## Volume per atom, formation energy and density of crystals of space group R-3m that contain nickel

For 7 crystals of space group R-3m that contain nickel I computed the volume per atom, formation energy and density using r2SCAN as implemented in VASP. The values are collected below.

<table>
<tr><th>crystal</th><th>volume per atom (Å³)</th><th>formation energy (eV/atom)</th><th>density (g/cm³)</th></tr>
<tr><td>NaNiO2</td><td>9.697</td><td>-1.416</td><td>4.867</td></tr>
<tr><td>NiPtSi4</td><td>14.588</td><td>-0.352</td><td>6.946</td></tr>
<tr><td>CoNiSi4</td><td>12.632</td><td>-0.428</td><td>5.038</td></tr>
<tr><td>CaNi4O8</td><td>11.917</td><td>-1.401</td><td>4.318</td></tr>
<tr><td>NiRuGe4</td><td>16.042</td><td>-0.076</td><td>7.768</td></tr>
<tr><td>NiPdGe4</td><td>16.702</td><td>-0.121</td><td>7.550</td></tr>
<tr><td>Al3Ni</td><td>14.068</td><td>-0.238</td><td>4.121</td></tr>
</table>

Of all entries, NiPdGe4 comes out with the largest volume per atom (16.702 Å³), while NaNiO2 has the smallest (9.697 Å³). Where the formation energy is higher, the volume per atom tends to be larger too, with some exceptions. NiRuGe4 does not fit this: its formation energy is higher than that of NiPdGe4 (-0.076 eV/atom against -0.121 eV/atom), yet its volume per atom is smaller (16.042 Å³ against 16.702 Å³).